## Maximum shift of a host atom and defect formation energy across a set of point defects in crystals that contain antimony

Each row of the table is one of 17 point defects in crystals that contain antimony. The columns hold maximum shift of a host atom and defect formation energy. These were obtained from calculations with PBEsol in VASP 6.6.1.

| crystal | crystal structure | defect | max. shift of a host atom (Å) | defect formation energy (eV) |
|---|---|---|---|---|
| CdSbS2Br | C2/m | Sb vacancy, cell of 29 atoms | 0.761 | 3.4 |
| MgSnSb2 | R3m | Mg vacancy, cell of 27 atoms | 0.669 | 1.6 |
| AlInSbN | P3m1 | N vacancy (next to 1 Al), cell of 31 atoms | 0.623 | 0.9 |
| AlIn2Sb3 | P3m1 | F interstitial, cell of 25 atoms | 0.588 | −3.2 |
| Al4Sb3As | Cm | Al vacancy (site 4 of 4), cell of 31 atoms | 0.417 | 2.4 |
| In2AuSb2 | P-1 | Sb-on-Au antisite, cell of 30 atoms | 0.398 | 1.1 |
| NaZnSb | P4/nmm | Na interstitial, −1.5% biaxial strain in the (001) plane, cell of 25 atoms | 0.389 | 1.1 |
| InSbTe3 | – | Te vacancy (next to 3 In and 3 Sb), sheet, cell of 19 atoms | 0.374 | 1.5 |
| NaSbO2 | C2/c | O vacancy, cell of 31 atoms | 0.258 | 3.7 |
| SrCu2Sb2 | P4/nmm | Cu vacancy (5-fold site), cell of 29 atoms | 0.235 | 0.3 |
| In4SbP3 | P-43m | Sb-on-P antisite, cell of 32 atoms | 0.203 | 0.3 |
| Al5GaSb4P2 | Cm | Ga interstitial, cell of 37 atoms | 0.146 | 1.2 |
| Ga3InSb4 | P-4m2 | Ga-on-In antisite, cell of 32 atoms | 0.127 | −0.1 |
| NaCdSb | Pnma | Na vacancy, cell of 23 atoms | 0.096 | 1.3 |
| MnPtSb | half-Heusler | Mn vacancy, cell of 23 atoms | 0.074 | 0.8 |
| InSb3Te3Se3 | – | Te-on-Se antisite (site 2 of 3), sheet, cell of 20 atoms | 0.039 | 0.2 |
| TaFeSb | I-4m2 | Ta vacancy, −0.5% biaxial strain in the (001) plane, cell of 23 atoms | 0.026 | 3.3 |

The defect formation energy ranges from −3.2 eV for the F interstitial in AlIn2Sb3 to 3.7 eV for the O vacancy in NaSbO2. The defect formation energy does not follow the maximum shift of a host atom in any clear way here.

The defects considered here are neutral. Atoms removed or added are exchanged with the pure elements.